### Crystals of space group P3m1, with calculated effective electron mass and longitudinal speed of sound

Each row of the table is one of 12 crystals of space group P3m1, and the columns give its effective electron mass and longitudinal speed of sound. The numbers were calculated in GPAW with LDA.

| crystal | electron mass (mₑ) | longitudinal speed of sound (km/s) |
|---|---|---|
| AlGaSbAs | 0.13 | 4.821 |
| AlGaBAs3 | 0.12 | 5.743 |
| MgZnSe2 | 0.13 | 4.448 |
| SrAlGeH | 0.22 | 5.199 |
| ScAlGaN3 | 0.45 | 9.414 |
| ScAlInN3 | 0.53 | 8.208 |
| Zn2TeSe | 0.09 | 4.137 |
| Al3AsP2 | 0.32 | 7.087 |
| ZnHgS2 | 0.07 | 4.038 |
| GaAlP2 | 0.27 | 6.895 |
| MgHgS2 | 0.11 | 4.063 |
| Al3As2P | 0.31 | 6.412 |

The effective electron mass ranges from 0.07 mₑ for ZnHgS2 to 0.53 mₑ for ScAlInN3. As a rule, the longitudinal speed of sound is higher where the effective electron mass is larger. This is a tendency, not a strict law. AlGaSbAs and AlGaBAs3 are an example where the tendency fails: the effective electron mass of AlGaSbAs is larger (0.13 mₑ against 0.12 mₑ), and still its longitudinal speed of sound, 4.821 km/s, is lower than the 5.743 km/s found for AlGaBAs3. The mean effective electron mass is 0.29 mₑ among the 8 crystals that contain aluminium and 0.10 mₑ among the others.